# Shear modulus and minimum optical phonon frequency for a set of crystals of three elements

Below you will find 11 crystals of three elements with their shear modulus and minimum optical phonon frequency, all of them computed with PET-OMAD-S in UPET.

```
crystal,shear modulus (GPa),min. optical phonon at Γ (cm⁻¹)
YTaC2 (R-3m),163,145.5
Zn2Al5Cu3 (Cm),33,86.4
ZnAgPt2 (P4/mmm),51,73.5
Nb2Ge3C5 (R3m),79,65.2
TiPt3Si4 (Pm),58,64.8
TiAl4Cu (I4/mmm),37,55.1
HfWS4 (Cmmm),34,51.5
Sn2SbI (P-6m2),16,49.1
CdPb2Te3 (P-3m1),17,47.9
SiSnPb (Cm),18,31.8
CdPbAs2 (Aem2),17,24.8
```

Of all the crystals here, YTaC2 has the highest minimum optical phonon frequency (145.5 cm⁻¹), while CdPbAs2 has the lowest (24.8 cm⁻¹). Looking down the columns, the crystals with the higher shear modulus usually also have the higher minimum optical phonon frequency. Compare TiPt3Si4 and Zn2Al5Cu3: the shear modulus is higher for TiPt3Si4 (58 GPa, against 33 GPa), but the minimum optical phonon frequency is lower (64.8 cm⁻¹, against 86.4 cm⁻¹). Taking the 3 crystals that contain lead on their own, their minimum optical phonon frequency averages 34.8 cm⁻¹, against 73.9 cm⁻¹ for the rest.